Crystals of space group P-43m that contain arsenic: lattice parameter a and density

Calculated with r2SCAN in VASP, the lattice parameter a and density of 16 crystals of space group P-43m that contain arsenic are collected in the table below. The column of mean atomic mass needs no calculation, since it follows from the formula.

| crystal | a (Å) | density (g/cm³) | mean atomic mass (u) |
|---|---|---|---|
| Nb2Cd3As4 | 6.02 | 6.256 | 91 |
| Ga4Sb3As | 6.02 | 5.469 | 90 |
| AlIn3As4 | 5.99 | 5.173 | 84 |
| Ga4BiAs3 | 5.84 | 5.944 | 89 |
| In4As3N | 5.83 | 5.862 | 87 |
| Ga4SbAs3 | 5.79 | 5.359 | 78 |
| Ga3InAs4 | 5.78 | 5.364 | 78 |
| Ga3AlAs4 | 5.67 | 4.885 | 67 |
| Ga4AsP3 | 5.50 | 4.452 | 56 |
| Ga3BAs4 | 5.45 | 5.324 | 65 |
| Ga4As3N | 5.38 | 5.528 | 65 |
| Al4As3N | 5.33 | 3.808 | 43 |
| In4AsN3 | 5.28 | 6.495 | 72 |
| InB3As4 | 5.16 | 5.409 | 56 |
| AlB3As4 | 5.04 | 4.659 | 45 |
| Ga4AsN3 | 4.81 | 5.914 | 49 |

Taken over the whole table, a higher mean atomic mass is mostly found together with a larger lattice parameter a. Compare Ga4AsP3 and In4AsN3. Although the lattice parameter a of Ga4AsP3 is larger (5.50 Å against 5.28 Å), its mean atomic mass (56 u) is lower than the 72 u of In4AsN3. On average, the lattice parameter a is 5.22 Å for the 3 crystals that contain boron and 5.63 Å for the rest. Down one group of the periodic table, the series Al4As3N 5.33 Å, Ga4As3N 5.38 Å, In4As3N 5.83 Å shows a lattice parameter a that increases at each step.